The following table covers 11 arsenic-doped crystals. It shows their calculated distance to the site's neighbours and substitution energy, obtained with PET-MAD-S 1.6 in UPET 0.3.1.

| crystal | crystal structure | defect | mean distance to neighbours (Å) | substitution energy (eV) |
|---|---|---|---|---|
| RuO2 | P4_2/mnm | As-doped, cell of 24 atoms | 1.87 | 0.206 |
| LaBiI2O2 | – | As-doped, sheet, cell of 24 atoms | 2.34 | 1.059 |
| Si2GeC | P6_3mc | As-doped, cell of 32 atoms | 2.38 | −0.313 |
| SiGe | wurtzite | As-doped, cell of 36 atoms | 2.44 | 0.191 |
| MoP | WC type | As-doped, cell of 36 atoms | 2.51 | 0.953 |
| TiS2 | – | As-doped, sheet, cell of 36 atoms | 2.55 | 2.384 |
| HfTaPtSe6 | – | As-doped, sheet, cell of 27 atoms | 2.59 | 1.115 |
| Ru | hcp | As-doped, cell of 36 atoms | 2.70 | 0.221 |
| Sb | R-3m | As-doped, cell of 32 atoms | 2.74 | 0.106 |
| RhGe | P2_13 | As-doped, cell of 32 atoms | 2.88 | 0.389 |
| ThSb2 | Cmme | As-doped, +1.5% biaxial strain in the (110) plane, cell of 24 atoms | 3.14 | −0.412 |

We find no clear trend connecting substitution energy and distance to the site's neighbours for these crystals. The distance to the site's neighbours is largest for As-doped ThSb2 (3.14 Å) and smallest for As-doped RuO2 (1.87 Å).

Two points apply to the defects. They are neutral, and their energies are for exchange of atoms with the pure elements.